Take 7 crystals that contain gallium. Their band gap, effective electron mass and formation energy were worked out with PBEsol in VASP 6.6.1, and that is what the table shows. Band gaps calculated with PBEsol usually come out smaller than measured ones. Some of these crystals exist only on paper, and calculations of this kind don't show whether all of them can be made.

| crystal | structure | band gap (eV) | electron mass (mₑ) | formation energy (eV/atom) |
|---|---|---|---|---|
| GaAuO3 | Cc | 1.3 | 1.67 | -0.9129 |
| GaCl2 | Pnna | 3.4 | 0.92 | -1.0322 |
| Cs2LiGaH4F2 | C2/m | 2.3 | 0.58 | -1.1193 |
| YGa3InN5 | Imm2 | 0.7 | 0.36 | -0.3749 |
| Li2GaInO4 | C2/m | 2.9 | 0.36 | -1.9182 |
| ScAlGaN3 | Cm | 2.9 | 0.27 | -1.2338 |
| YGa4N5 | R-3m | 0.6 | 0.25 | -0.4281 |

Looking across the table, a larger band gap tends to come with a lower formation energy. Compare GaCl2 with Li2GaInO4. The band gap is larger for GaCl2 (3.4 eV against 2.9 eV), but the formation energy of GaCl2 is higher (-1.0322 eV/atom against -1.9182 eV/atom). If you run down the column, GaCl2 has the largest band gap at 3.4 eV, and YGa4N5 has the smallest at 0.6 eV.